Calculated density and volume per atom across crystals that contain aluminium

Using LDA in SIESTA, we calculated the density and volume per atom of 7 crystals that contain aluminium, and the results are listed below. The mean atomic mass is not a calculated result. It follows directly from the formula.

| crystal | structure | density (g/cm³) | volume per atom (Å³) | mean atomic mass (u) |
|---|---|---|---|---|
| AlIn2As3 | Imm2 | 5.2 | 25.8 | 80 |
| TiAl3Pt | P3m1 | 6.4 | 16.7 | 65 |
| GaAlAs2 | Pmn2_1 | 4.5 | 22.6 | 62 |
| Al8Cu2PtRu | C222 | 6.0 | 14.8 | 53 |
| Zr2AlSi2 | Immm | 5.3 | 16.6 | 53 |
| AlB2As3 | P-3m1 | 4.6 | 16.3 | 46 |
| LiAlO2 | R-3m | 3.5 | 7.8 | 16 |

A larger volume per atom mostly comes with a higher mean atomic mass in this table, though not in every case. Counterexample: GaAlAs2, volume per atom 22.6 Å³, mean atomic mass 62 u, against TiAl3Pt, volume per atom 16.7 Å³, mean atomic mass 65 u. The volume per atom is larger for GaAlAs2, the mean atomic mass lower. Of all entries, AlIn2As3 has the largest volume per atom at 25.8 Å³, and LiAlO2 has the smallest volume per atom at 7.8 Å³. Splitting the table, the 3 entries that contain arsenic come out at a mean volume per atom of 21.6 Å³, compared with 14.0 Å³ for the remainder.